**Crystals that contain zinc, minimum direct gaps**

This table holds calculated minimum direct gaps for 20 crystals that contain zinc. The method was HSE06@PBE, and the program was GPAW. The crystal structures were relaxed beforehand with r2SCAN. Unlike the other columns, mean atomic mass is taken from the formula, not calculated.

| crystal | minimum direct gap (eV) | mean atomic mass (u) |
|---|---|---|
| MgZn8CdSe10 (P3m1) | 1.90 | 72.47 |
| MgZn4O5 (Imm2) | 2.87 | 36.58 |
| CaZn3O4 (I-42m) | 3.16 | 37.53 |
| K6ZnSe4 (P6_3mc) | 2.55 | 55.99 |
| Ca2ZnAs2 (I4/mmm) | 1.54 | 59.08 |
| SrCa3Zn2N4 (Amm2) | 1.83 | 39.46 |
| HfZn2SnO6 (R3) | 4.57 | 52.40 |
| Zn6Se5S (Cm) | 2.39 | 68.27 |
| Sr2ZnAs2 (I4/mmm) | 1.31 | 78.09 |
| ZnAlGaS4 (I-4) | 4.01 | 41.48 |
| Zn2CdHg2S5 (Imm2) | 1.54 | 80.47 |
| Zn6WMoN8 (Pm) | 3.97 | 49.01 |
| MgZn4O5 (P3m1) | 2.76 | 36.58 |
| RbZn2BO3F2 (R32) | 6.02 | 34.78 |
| ZnCd2SeS2 (I-4m2) | 1.90 | 72.22 |
| MgZn2Hg2S5 (Imm2) | 2.02 | 71.65 |
| NaZnF3 (Pnma) | 6.38 | 29.07 |
| Mg3Zn2CdTe6 (Pm) | 2.06 | 90.14 |
| ZnBeCdSe3 (P3m1) | 2.02 | 70.62 |
| Mg2ZnO3 (P-3m1) | 5.12 | 27.00 |

Where the minimum direct gap is larger, the mean atomic mass is mostly lower. Mg3Zn2CdTe6 and Ca2ZnAs2 go against this tendency. The minimum direct gap of Mg3Zn2CdTe6 is 2.06 eV and that of Ca2ZnAs2 is 1.54 eV, but the mean atomic mass of Mg3Zn2CdTe6, 90.14 u, is higher than that of Ca2ZnAs2, 59.08 u. Zn6Se5S and SrCa3Zn2N4 are also an exception: Zn6Se5S has the larger minimum direct gap (2.39 eV against 1.83 eV), yet its mean atomic mass is higher (68.27 u against 39.46 u). Averaged over the 6 crystals that contain oxygen, the minimum direct gap is 4.08 eV, against 2.53 eV for the rest. The minimum direct gap is largest for NaZnF3 and smallest for Sr2ZnAs2.